## Computed mean nearest-neighbour distance, layer spacing and band gap for sheets that contain tellurium

Calculations with rev-vdW-DF2 in CP2K 2026.2 have now been completed for 6 sheets that contain tellurium, and the table presents the resulting mean nearest-neighbour distance, layer spacing and band gap.

| crystal | form | mean nearest-neighbour distance (Å) | layer spacing (Å) | band gap (eV) |
|---|---|---|---|---|
| GeSb2Te2Se2 | 2 layers | 2.908 | 13.6299 | 0.00 |
| ReTeS | 4 layers | 2.517 | 6.6755 | 0.00 |
| Hf3TiTe8 | 2 layers | 2.852 | 6.9410 | 0.00 |
| Bi2TeSe2 | 2 layers | 2.993 | 9.8043 | 0.60 |
| WTeSe | 2 layers | 2.629 | 6.8756 | 0.72 |
| MoTe2 | 3 layers | 2.754 | 7.1325 | 0.85 |

For these crystals, mean nearest-neighbour distance and band gap appear to vary independently of each other.